Calculations with SCAN in VASP gave the mean nearest-neighbour distance and effective electron mass of 8 crystals that contain lanthanum, which are collected in this table.

```
crystal             mean nearest-neighbour distance (Å)  electron mass (mₑ)
La2LuYO6 (P3m1)                                  2.2993                 1.0
LaScO3 (P3m1)                                    2.1921                 1.0
LaScO3 (R-3c)                                    2.1450                 1.2
LaTiAlPbO6 (F-43m)                               2.0682                 1.5
LaTiAlSnO6 (F-43m)                               2.0636                 1.5
LaNbO4 (Cmmm)                                    2.0472                 0.8
LaTiAlGeO6 (F-43m)                               2.0439                 0.4
LaYAl2O6 (R32)                                   1.9850                 1.2
```

The calculated mean nearest-neighbour distance was largest for La2LuYO6 (2.2993 Å) and smallest for LaYAl2O6 (1.9850 Å). No clear relation between the mean nearest-neighbour distance and the effective electron mass was seen in this table. For LaTiAlGeO6 2.0439 Å, LaTiAlSnO6 2.0636 Å, LaTiAlPbO6 2.0682 Å, where only one element moved down its group, the mean nearest-neighbour distance increased step by step.